## Calculated volume per atom, bulk modulus and maximum zone-centre phonon frequency without LO shift of crystals of space group C2

This table gives the volume per atom, bulk modulus and maximum zone-centre phonon frequency without LO shift of 11 crystals of space group C2 as calculated with MACE-MPA-0 in MACE. The mean atomic mass in the table is not a calculated result but follows directly from the formula.

```
crystal	mean atomic mass (u)	volume per atom (Å³)	bulk modulus (GPa)	max. phonon at Γ, no LO shift (cm⁻¹)
Ge7Sn5	92	25.7	39	210.8
Ta2NbSi3Ge3	84	15.3	211	330.0
ZnAu2SiSe2S2	89	23.0	45	397.9
Al2Cu2SeS3	45	19.6	74	405.6
ZnCu2SiSe2S2	55	20.1	68	434.7
ZnAg2SiSe2S2	66	23.2	51	448.5
Zn2HgO3	63	14.2	109	472.0
TaNb7C4N4	58	11.3	327	559.0
LuScTa2O8	59	11.7	162	791.2
YAlSi2O7	26	11.3	155	950.0
ScAlSi2O7	22	10.8	167	1053.3
```

Crystals with a larger volume per atom tend to have a lower bulk modulus. Compare Ta2NbSi3Ge3 with YAlSi2O7: although Ta2NbSi3Ge3 has the larger volume per atom, 15.3 Å³ as opposed to 11.3 Å³, its bulk modulus (211 GPa) is higher than that of YAlSi2O7 (155 GPa).